Crystals that contain oxygen: band gaps

For 11 crystals that contain oxygen I calculated the band gaps with LDA, using FLEUR MaX-R8.1, and collected the results below. All structures come from an earlier relaxation with PBE. The mean atomic mass column isn't a calculated result. It follows directly from the formula. Keep in mind that LDA usually gives band gaps below the measured ones.

```
crystal                    band gap (eV)  mean atomic mass (u)
HfPbSO2 (P4/mmm)                     1.3                    90
Ir3WO8 (Cmmm)                        0.0                    74
NbRuPb2O6 (I4/m)                     0.0                    70
BaSrHf2O6 (I-42m)                    3.8                    68
BiSbO4 (Cmmm)                        0.8                    66
HfGeO4 (Pmmn)                        1.6                    53
Ba2MgTeO6 (Fm-3m)                    1.7                    52
ZnCdCu2O4 (P4/mmm)                   0.0                    46
SrZrO3 (cubic perovskite)            3.2                    45
Li2CuW2O8 (P-1)                      0.0                    44
CaTiO3 (I4/mcm)                      2.2                    27
```

Mean band gap: 2.2 eV for the 3 crystals that contain hafnium, 1.0 eV for all others. Sorting by band gap tells little about mean atomic mass. The two look unrelated in this set.